**Minimum direct gaps of crystals of space group I-42m: calculated values**

Calculations with HSE06 in VASP gave the minimum direct gaps shown below for 9 crystals of space group I-42m. Before these calculations, all structures had been relaxed with r2SCAN. The mean atomic mass is not a calculated result. It follows from the chemical formula.

```
crystal     minimum direct gap (eV)  mean atomic mass (u)
Cu2HgSnTe4                    0.361                   120
TaCu3Se4                      1.518                    86
CdCu2SnSe4                    0.625                    84
GaTlCu2S4                     0.617                    66
MgAl2Se4                      3.167                    56
Li2MgGeSe4                    2.748                    53
BeAl2SiAs4                    1.837                    49
BeAl2SiP4                     2.032                    27
BeAl2SiN4                     4.710                    18
```

BeAl2SiN4 has the largest minimum direct gap in the table, 4.710 eV, and Cu2HgSnTe4 the smallest, 0.361 eV. Sorting by mean atomic mass shows a tendency: a higher mean atomic mass is usually paired with a smaller minimum direct gap. The tendency does not hold for TaCu3Se4 and GaTlCu2S4. Although TaCu3Se4 has the higher mean atomic mass, 86 u against 66 u, its minimum direct gap of 1.518 eV is larger than the 0.617 eV of GaTlCu2S4. MgAl2Se4 also runs against the tendency. Its mean atomic mass is higher than that of BeAl2SiAs4 (56 u against 49 u), yet its minimum direct gap is larger than that of BeAl2SiAs4 (3.167 eV against 1.837 eV). The minimum direct gap decreases steadily down the group in the series BeAl2SiN4 4.710 eV, BeAl2SiP4 2.032 eV, BeAl2SiAs4 1.837 eV. Averaged over the 4 crystals that contain copper, the minimum direct gap is 0.780 eV. Over the remaining crystals it is 2.899 eV. Some of these crystals exist only on paper, and calculations of this kind do not show which ones can be made.